Density and mean nearest-neighbour distance across crystals that contain cobalt, as calculated

Each of the 12 crystals that contain cobalt in this table has its density and mean nearest-neighbour distance from a PBEsol calculation run in VASP 6.6.1.

| crystal | density (g/cm³) | mean nearest-neighbour distance (Å) |
|---|---|---|
| CoNi3Pd4 (R-3m) | 10.778 | 2.591 |
| TaNb2AlCo8 (R3m) | 10.001 | 2.441 |
| CoPt2RuSi8 (P4mm) | 7.286 | 2.390 |
| CoCu2Ag3Sn6 (P-3m1) | 8.491 | 2.640 |
| MnCoNi2 (Pmmm) | 9.013 | 2.438 |
| CoPdAsP (Pmm2) | 7.918 | 2.343 |
| LaMn2Co3 (P6/mmm) | 8.346 | 2.485 |
| Li3InCo2O6 (C2/m) | 5.425 | 1.966 |
| CoNiMo (P3m1) | 9.734 | 2.505 |
| CoCu2SnS4 (I-42m) | 4.818 | 2.252 |
| Co2NiPdSi4 (P1) | 7.135 | 2.342 |
| Fe3Co4Ni (Amm2) | 8.969 | 2.435 |

No other crystal in the table reaches the density of CoNi3Pd4, 10.778 g/cm³, and none falls below that of CoCu2SnS4, 4.818 g/cm³. As a rule, though not without exceptions, the mean nearest-neighbour distance is larger where the density is higher. The rule does not hold for every pair. TaNb2AlCo8 has a higher density than CoCu2Ag3Sn6 (10.001 g/cm³ against 8.491 g/cm³), yet a smaller mean nearest-neighbour distance (2.441 Å against 2.640 Å). Among the 5 crystals that contain nickel, the mean density is 9.126 g/cm³, compared with 7.469 g/cm³ among the others.